Point defects in crystals that contain bismuth compared by defect formation energy, density of states near the Fermi level and outward shift of the neighbours

The following table gives calculated defect formation energy, density of states near the Fermi level and outward shift of the neighbours for 17 point defects in crystals that contain bismuth. The calculations used PBE and were carried out in the unnamed plane-wave code.

| crystal | crystal structure | defect | defect formation energy (eV) | DOS within 0.4 eV of the Fermi level (states/eV per atom) | mean outward shift of neighbours (Å) |
|---|---|---|---|---|---|
| YMgBiSb | P4/nmm | Sb vacancy, cell of 31 atoms | 2.2 | 0.5 | -0.094 |
| CuAuSnBi | P3m1 | Cu vacancy, cell of 35 atoms | 0.0 | 0.4 | -0.054 |
| BaPd2BiSb | Pmm2 | Ba vacancy (next to 6 Bi, 9 Pd and 3 Sb), cell of 29 atoms | 3.3 | 0.6 | -0.009 |
| Rb2Bi3 | Fmmm | Rb vacancy (10-fold site), cell of 29 atoms | 0.9 | 0.4 | 0.038 |
| Bi | R-3m | Bi vacancy, cell of 31 atoms | 1.4 | 0.4 | -0.455 |
| Y2BiO2 | I4/mmm | Y vacancy, cell of 24 atoms | 6.8 | 0.3 | 0.129 |
| PtBi2 | P31m | Bi vacancy (site 3 of 3), cell of 26 atoms | 0.9 | 0.5 | 0.088 |
| GaInAg9Bi | P3m1 | Ag vacancy (next to 8 Ag, 1 Bi, 1 Ga and 2 In), cell of 35 atoms | 0.5 | 0.3 | -0.043 |
| Mn6SnBi | P-6m2 | Mn vacancy (10-fold site), cell of 23 atoms | 0.5 | 1.0 | -0.006 |
| BaBiO3 | C2/m | Bi vacancy (site 1 of 2), cell of 29 atoms | 4.2 | 0.1 | 0.110 |
| Zr3Mo3Bi2 | R32 | Bi vacancy, cell of 31 atoms | 2.9 | 0.9 | -0.073 |
| CaAg4Bi2 | R-3m | Ca-on-Bi antisite, cell of 28 atoms | 0.2 | 0.2 | 0.071 |
| HfPdBi | I4mm | Bi-on-Pd antisite, cell of 27 atoms | 2.1 | 0.6 | 0.150 |
| Li4CuAgBi2 | R3m | Li-on-Ag antisite, cell of 32 atoms | -0.7 | 0.1 | 0.013 |
| CuBi | NiAs type | Bi-on-Cu antisite, cell of 32 atoms | 1.5 | 0.4 | 0.234 |
| HfPtBi | I4mm | Pt-on-Bi antisite, cell of 27 atoms | -0.9 | 0.4 | -0.033 |
| Ba3Sr3GaBiO2 | P-4m2 | Sr vacancy (12-fold site), cell of 29 atoms | 0.3 | 0.4 | 0.276 |

There is no clear connection here between outward shift of the neighbours and density of states near the Fermi level. All defects here are neutral. Their energies refer to atoms exchanged with the pure elements.